This section collects the density of states near the Fermi level, density and formation energy of 17 crystals that contain tungsten. Every value was obtained from r2SCAN+rVV10 calculations carried out in VASP 6.6.1.

| crystal | DOS within 0.2 eV of the Fermi level (states/eV per atom) | density (g/cm³) | formation energy (eV/atom) |
|---|---|---|---|
| W3Mo (P2/m) | 0.42 | 17.16 | 0.004 |
| PtWS4 (P2/m) | 0.44 | 7.33 | -0.445 |
| HfWSe2S2 (P3m1) | 0.26 | 7.46 | -1.066 |
| Ti2WSe6 (C2/m) | 0.50 | 6.49 | -0.967 |
| PtW2 (fluorite) | 1.19 | 16.96 | 0.953 |
| NiW2 (fluorite) | 1.19 | 15.06 | 0.866 |
| Ta2WMoP4 (Pmm2) | 0.43 | 10.58 | -0.773 |
| PtWSe2S2 (C2/m) | 0.42 | 8.04 | -0.339 |
| ReWTeSe3 (P3m1) | 0.46 | 9.42 | -0.265 |
| ReWSeS3 (P3m1) | 0.47 | 8.18 | -0.610 |
| PtWTe4 (P2/m) | 0.53 | 9.32 | -0.058 |
| NbWS4 (P-6m2) | 0.42 | 5.94 | -1.080 |
| NbW (Cmmm) | 0.64 | 13.75 | -0.020 |
| VWS4 (P-6m2) | 0.12 | 5.63 | -1.040 |
| NbWSi4 (P4/mmm) | 0.22 | 7.72 | -0.390 |
| ReWTe4 (P-6m2) | 0.47 | 9.30 | 0.052 |
| AlW3 (P2/m) | 0.59 | 15.61 | 0.043 |

- In these crystals, a higher formation energy generally goes along with a higher density of states near the Fermi level.
- A counterexample is provided by W3Mo, whose formation energy of 0.004 eV/atom is higher than the -0.967 eV/atom of Ti2WSe6, while its density of states near the Fermi level of 0.42 states/eV per atom is lower than that of Ti2WSe6, which is 0.50 states/eV per atom.
- The 6 crystals that contain sulfur have a mean density of states near the Fermi level of 0.35 states/eV per atom, while the mean for the remaining crystals is 0.60 states/eV per atom.